For 8 crystals that contain silicon, the volume per atom and density were computed with CP2K using rev-vdW-DF2. The values are collected in the table below.

```
crystal        structure  volume per atom (Å³)  density (g/cm³)
Hf2TaVSi4           Pmmm                 15.96             9.12
Si6SnPb            P-42m                 24.51             4.19
Si4GeSn2C5          P3m1                 14.19             4.71
LuFe2Si2          I4/mmm                 14.28             7.97
Hf2VWSi4            Pmmm                 15.59             9.37
PdPtSi      half-Heusler                 15.60            11.69
TaNbWSi6            Fmm2                 14.45             8.00
SiTe2              I-42d                 33.43             4.69
```

The density ranges from 4.19 g/cm³ for Si6SnPb to 11.69 g/cm³ for PdPtSi. In this set, knowing the density of a crystal says little about its volume per atom. Density is the mean atomic mass divided by the volume per atom. With the mass in u and the volume in Å³, multiplying by 1.6605 gives g/cm³.